Below, 14 crystals of space group P6/mmm that contain cobalt are listed together with their formation energy and mean nearest-neighbour distance. All values were computed in MACE 0.3.16 with MACE-MPA-0.

| crystal | formation energy (eV/atom) | mean nearest-neighbour distance (Å) |
|---|---|---|
| VCo6Si6 | −0.46 | 2.3557 |
| HfCo3B2 | −0.60 | 2.1666 |
| CoNiSn2 | −0.17 | 2.6170 |
| LuCo4B | −0.33 | 2.2432 |
| HfAl2Co3 | −0.32 | 2.4504 |
| GdCo5 | −0.09 | 2.5071 |
| ZrCo6Si6 | −0.58 | 2.3727 |
| ZrCo6Ge6 | −0.34 | 2.4485 |
| MgGa6Co6 | −0.21 | 2.4864 |
| CoSb | 0.01 | 2.5971 |
| MgCo6Ge6 | −0.22 | 2.4377 |
| CoRuSn2 | −0.01 | 2.6529 |
| ScCo3B2 | −0.55 | 2.1657 |
| YCo3B2 | −0.48 | 2.2166 |

The largest mean nearest-neighbour distance in the table belongs to CoRuSn2 (2.6529 Å), the smallest mean nearest-neighbour distance to ScCo3B2 (2.1657 Å). Mean nearest-neighbour distance and formation energy are positively correlated in this set: crystals whose mean nearest-neighbour distance is larger mostly have a higher formation energy. Compared with LuCo4B, ZrCo6Si6 combines a larger mean nearest-neighbour distance (2.3727 Å versus 2.2432 Å) with a lower formation energy (−0.58 eV/atom versus −0.33 eV/atom), contrary to the tendency stated above.